Band gap and lattice parameter a across crystals of space group R-3m that contain nitrogen

The band gap and lattice parameter a below are computed values. We got them with HSE06 in VASP, for 7 crystals of space group R-3m that contain nitrogen.

```
crystal  band gap (eV)   a (Å)
NaN3              5.46  3.6763
GaInN2            1.76  3.1328
SrHfN2            1.17  3.3286
MgTiN2            1.30  2.9976
CdCN2             3.65  3.5779
KN3               5.39  4.2220
SrCN2             4.37  3.9859
```

For the lattice parameter a, the two ends are KN3 at 4.2220 Å and MgTiN2 at 2.9976 Å. Now compare the band gap with the lattice parameter a. A larger band gap mostly comes with a larger lattice parameter a. The trend isn't perfect. Compare NaN3 with KN3. Band gap: 5.46 eV and 5.39 eV. Lattice parameter a: 3.6763 Å and 4.2220 Å. So NaN3 has the larger band gap, but its lattice parameter a is smaller.